The surface energy, work function and density of states near the Fermi level shown here for 10 films that contain tungsten come from r2SCAN calculations run in the unnamed code.

```
crystal        crystal structure    film  surface energy (J/m²)  work function (eV)  DOS within 0.2 eV of the Fermi level (states/eV per atom)
W2MoSi6(100)                C2/m  11.7 Å                   2.61               4.521                                                       0.28
NbWO4(010)                  Cmmm   3.5 Å                   1.45               5.057                                                       0.46
WGe(001)                   P2_13  10.0 Å                   1.82               4.422                                                       0.48
HfWN2(11-20)               P-6m2   7.3 Å                   2.67               4.343                                                       0.54
Ir3W(10-10)             P6_3/mmc   9.5 Å                   3.14               5.095                                                       0.57
W2Si3Ge(010)                Amm2   6.9 Å                   2.24               4.326                                                       0.57
TiIr2WO8(010)               Immm   9.7 Å                   1.76               5.639                                                       0.65
VWN2(100)                   Imm2   5.6 Å                   2.86               4.582                                                       0.66
ZrWC2(11-20)               P-6m2   4.6 Å                   3.28               3.797                                                       0.71
WMo(010)                    Cmmm   9.0 Å                   3.28               4.779                                                       0.75
```

Where the density of states near the Fermi level is higher, the surface energy tends to be higher too. Compared with W2MoSi6(100), TiIr2WO8(010) has the higher density of states near the Fermi level (0.65 states/eV per atom against 0.28 states/eV per atom), yet its surface energy, at 1.76 J/m² against 2.61 J/m², is lower.

With 0.75 states/eV per atom, WMo(010) has the highest density of states near the Fermi level listed, while W2MoSi6(100) has the lowest at 0.28 states/eV per atom. For TiIr2WO8(010), density of states near the Fermi level is 0.65 states/eV per atom and surface energy is 1.76 J/m². For VWN2(100), density of states near the Fermi level is nearly the same at 0.66 states/eV per atom, while surface energy is clearly different at 2.86 J/m².